The following table holds calculated values of the outward shift of the neighbours, defect formation energy and maximum shift of a host atom for 9 point defects in crystals that contain hafnium. The calculations were done with rev-vdW-DF2 in VASP 6.6.1.

\begin{tabular}{lrrrrr}
\hline
crystal & crystal structure & defect & mean outward shift of neighbours (Å) & defect formation energy (eV) & max. shift of a host atom (Å) \\
\hline
ZrHfTe2Se2 & P-3m1 & Zr-on-Hf antisite, cell of 24 atoms & 0.0 & -0.214 & 0.02 \\
ZrHfTeSe3 & P3m1 & Hf-on-Zr antisite, cell of 24 atoms & 0.0 & 0.080 & 0.02 \\
Hf2TiSe6 & C2/m & Se vacancy (next to 1 Hf and 2 Ti), cell of 26 atoms & 0.3 & 2.456 & 0.38 \\
HfTaSe4 & P-3m1 & Ta vacancy, cell of 23 atoms & 0.0 & 3.045 & 0.10 \\
HfWTe2S2 & P-6m2 & Hf vacancy, cell of 23 atoms & -0.1 & 5.965 & 0.57 \\
HfPtSe4 & P-3m1 & Hf vacancy, cell of 23 atoms & 0.0 & 6.322 & 0.05 \\
HfSnS4 & P3m1 & Hf vacancy, cell of 23 atoms & 0.1 & 6.868 & 0.97 \\
Hf4TeSe7 & P3m1 & Hf vacancy (site 4 of 4), cell of 35 atoms & -0.1 & 6.888 & 0.21 \\
HfSeS & P3m1 & Hf vacancy (site 5 of 5), cell of 44 atoms & -0.2 & 7.263 & 0.90 \\
\hline
\end{tabular}

The maximum shift of a host atom and the defect formation energy broadly rise together: the crystals with a larger maximum shift of a host atom mostly have a higher defect formation energy. Against this tendency, the Se vacancy in Hf2TiSe6 has a larger maximum shift of a host atom than the Hf vacancy in HfPtSe4 (0.38 Å against 0.05 Å) and still a lower defect formation energy (2.456 eV against 6.322 eV). The defect formation energy is highest for the Hf vacancy in HfSeS (7.263 eV) and lowest for the Zr-on-Hf antisite in ZrHfTe2Se2 (-0.214 eV). A mean defect formation energy of 6.699 eV is found for the 3 crystals that contain sulfur, compared with 3.096 eV for the rest.

Neutral defects were assumed throughout, with energies referred to exchange of atoms with the pure elements.